Point defects in crystals that contain molybdenum: calculated density of states near the Fermi level and defect formation energy

For 13 point defects in crystals that contain molybdenum, the density of states near the Fermi level and defect formation energy were calculated with PBEsol using GPAW, and the results are collected in the table below.

| crystal | crystal structure | defect | DOS within 0.4 eV of the Fermi level (states/eV per atom) | defect formation energy (eV) |
|---|---|---|---|---|
| TaW6Mo | R-3m | Mo vacancy, cell of 31 atoms | 0.514 | 4.2 |
| NiMoP2 | P6_3/mmc | Mo-on-P antisite, cell of 32 atoms | 0.377 | 4.1 |
| TaWMo2P4 | Amm2 | P vacancy (next to 3 Mo, 2 Ta and 1 W), cell of 23 atoms | 0.536 | 3.5 |
| AlMoB | Cmcm | Mo vacancy, cell of 29 atoms | 0.311 | 2.9 |
| MoS3 | Imma | Mo-on-S antisite (2-fold site), cell of 32 atoms | 0.544 | 2.5 |
| Zr2HfMoB8 | Pmmm | B vacancy (site 1 of 2), cell of 23 atoms | 0.190 | 1.9 |
| Ti3Al8Mo | Imm2 | Al vacancy (site 6 of 8), cell of 23 atoms | 0.589 | 1.8 |
| WMoSiC | P3m1 | Si vacancy, cell of 35 atoms | 0.478 | 1.7 |
| Ti2NbAl12Mo | Pmmm | Mo-on-Al antisite (site 6 of 6), cell of 32 atoms | 0.383 | 1.6 |
| CrMoC2 | P-3m1 | Mo-on-Cr antisite, cell of 36 atoms | 0.443 | 0.2 |
| Al7Mo | Pm-3 | H interstitial, cell of 33 atoms | 0.273 | -0.1 |
| AlWMo2 | Heusler | Mo-on-Al antisite, cell of 32 atoms | 0.849 | -0.3 |
| WMoSi4 | C2/m | Mo-on-W antisite, cell of 36 atoms | 0.123 | -0.5 |

At 4.2 eV, the defect formation energy of the Mo vacancy in TaW6Mo is the highest in the set. At the other end, the Mo-on-W antisite in WMoSi4 has a defect formation energy of -0.5 eV. Within this set, knowing the defect formation energy of a crystal says little about its density of states near the Fermi level.

Each defect is neutral, and its energy assumes that atoms are exchanged with the pure elements.